Computed values: densities of crystals of two elements

Below are the densities of 11 crystals of two elements. We calculated them with PBE+D3(BJ), using VASP. One column is different: the mean atomic mass is taken from the formula, not from the calculations.

```
crystal               density (g/cm³)  mean atomic mass (u)
SnSe (P-1)                       6.25                  98.8
SrO (P6_3/mmc)                   4.24                  51.8
HfN (NiAs type)                 13.97                  96.2
NaCl (P-1)                       2.24                  29.2
K2Se (antifluorite)              2.36                  52.4
ZnRe (WC type)                  14.71                 125.8
Al2Au (antifluorite)             7.76                  83.6
SnSe2 (P-6m2)                    5.19                  92.2
LaMg (CsCl type)                 4.58                  81.6
In2Pt (antifluorite)            10.75                 141.6
TiAs (P4/mmm)                    5.51                  61.4
```

Here mean atomic mass and density mostly rise together. A higher mean atomic mass usually comes with a higher density. SnSe is an exception. Its mean atomic mass is higher than that of HfN (98.8 u against 96.2 u). Yet its density is lower: 6.25 g/cm³ against 13.97 g/cm³. Why is SnSe less dense than HfN, despite heavier atoms? Each atom takes up 26.3 Å³, against 11.4 Å³. The extra room outweighs the extra mass. Density is mass per atom divided by volume per atom. The density ranges from 2.24 g/cm³ for NaCl to 14.71 g/cm³ for ZnRe.